### Table of mean nearest-neighbour distance and formation energy for crystals that contain aluminium

The table below lists the mean nearest-neighbour distance and formation energy of 12 crystals that contain aluminium, all calculated with vdW-DF-C09 in SIESTA.

```
crystal       structure  mean nearest-neighbour distance (Å)  formation energy (eV/atom)
AlGaIn2Sb4         Amm2                                 2.73                       −0.07
Ti2Al6CuPt3        Cmmm                                 2.71                       −0.66
AlGaIn2Sb3As         Cm                                 2.65                       −0.09
Al2Pt            P4/mmm                                 2.59                       −0.53
AlGaIn2Se6        P-6m2                                 2.58                       −0.51
Al3As2P            P3m1                                 2.43                       −0.52
Al3S4             Fd-3m                                 2.35                       −1.18
Ti5Al2C3           R-3m                                 2.25                       −0.87
YSc2Al2N5          I4mm                                 2.10                       −1.88
Al3In3P2N4           Cm                                 2.07                       −0.55
BaTiAl2O6        P4/mmm                                 1.99                       −2.92
Y2ScAlO6            R-3                                 1.99                       −3.73
```

Crystals with a higher formation energy mostly show a larger mean nearest-neighbour distance as well, with some exceptions. This does not hold for AlGaIn2Se6 and Ti2Al6CuPt3. The formation energy of AlGaIn2Se6 is higher (−0.51 eV/atom against −0.66 eV/atom), but its mean nearest-neighbour distance of 2.58 Å is smaller than the 2.71 Å of Ti2Al6CuPt3. Likewise, Al3In3P2N4 and Al3S4 do not follow the trend. The formation energy of Al3In3P2N4 is higher, at −0.55 eV/atom against −1.18 eV/atom for Al3S4, yet the mean nearest-neighbour distance of Al3In3P2N4, 2.07 Å, is smaller than that of Al3S4, 2.35 Å. The formation energy ranges from −3.73 eV/atom for Y2ScAlO6 up to −0.07 eV/atom for AlGaIn2Sb4. Averaged over the 4 entries that contain indium, the formation energy comes to −0.30 eV/atom, against −1.54 eV/atom for the remaining crystals.